We look at 10 crystals of three elements in this table. The Debye temperature, basal-plane Drude plasma energy, shear modulus and density were calculated with PBEsol, using the unnamed code.

| crystal | structure | elastic Debye temperature (K) | basal-plane Drude plasma energy (eV) | shear modulus (GPa) | density (g/cm³) |
|---|---|---|---|---|---|
| HfVB2 | P4/mmm | 531 | 5.87 | 118.61 | 8.96 |
| La2CdCu | P4/mmm | 174 | 4.25 | 17.15 | 7.32 |
| TaNbP2 | P4/mmm | 409 | 7.97 | 83.80 | 8.83 |
| Nb2AlN | R-3m | 307 | 3.90 | 32.40 | 6.75 |
| ZrMoSi2 | R-3m | 352 | 4.36 | 43.33 | 5.96 |
| Al3AuRu2 | P4/mmm | 444 | 5.61 | 99.07 | 9.54 |
| BaGa3Cu | I4mm | 274 | 5.78 | 34.04 | 6.61 |
| ZrHfN2 | P-6m2 | 570 | 3.54 | 162.63 | 10.66 |
| NbNi2Rh | P4/mmm | 490 | 2.97 | 121.31 | 10.21 |
| LaAlGa | P-6m2 | 350 | 4.00 | 51.41 | 5.48 |

In this table, the density and the basal-plane Drude plasma energy show no clear relation. HfVB2 (8.96 g/cm³) and TaNbP2 (8.83 g/cm³) are nearly level in the density. In the basal-plane Drude plasma energy they are clearly apart, at 5.87 eV and 7.97 eV.